# Crystals of space group C2/m: minimum optical phonon frequency, mean nearest-neighbour distance and bulk modulus

Each row of the table is one of 13 crystals of space group C2/m. The columns hold minimum optical phonon frequency, mean nearest-neighbour distance and bulk modulus. These were obtained from calculations with PBEsol in GPAW.

| crystal | min. optical phonon at Γ (cm⁻¹) | mean nearest-neighbour distance (Å) | bulk modulus (GPa) |
|---|---|---|---|
| ScAlO3 | 110.7 | 1.83 | 163.3 |
| AlInCu2O4 | 102.8 | 1.90 | 160.8 |
| ScInCu2O4 | 61.7 | 1.91 | 140.8 |
| AlGaS3 | -29.9 | 2.29 | 77.0 |
| Bi4PClO4 | 25.4 | 2.39 | 62.5 |
| SiGe2 | 82.2 | 2.39 | 77.5 |
| NaLiS2 | 117.5 | 2.39 | 30.6 |
| Pt3Se4S2 | 97.4 | 2.45 | 53.6 |
| MoSiGe | 162.8 | 2.60 | 198.7 |
| NaLiY2Se4 | 80.5 | 2.85 | 43.1 |
| Pb6SeS5 | 38.4 | 2.94 | 59.0 |
| RbK5Br6 | 54.3 | 3.26 | 15.5 |
| Cs3I2Br | 35.1 | 3.77 | 13.6 |

Crystals with a higher bulk modulus mostly have a smaller mean nearest-neighbour distance. Compare MoSiGe with AlGaS3. The bulk modulus is 198.7 GPa for MoSiGe and 77.0 GPa for AlGaS3, so it is higher for MoSiGe. The mean nearest-neighbour distance is 2.60 Å for MoSiGe and 2.29 Å for AlGaS3, which is larger for MoSiGe. Averaged over the 4 crystals that contain oxygen, the bulk modulus is 131.9 GPa. Averaged over the others, it is 63.2 GPa. Negative entries in the phonon table denote imaginary frequencies. An imaginary frequency means the structure is not stable in this form. These calculations do not show whether all of the crystals can be made. Some of them exist only on paper.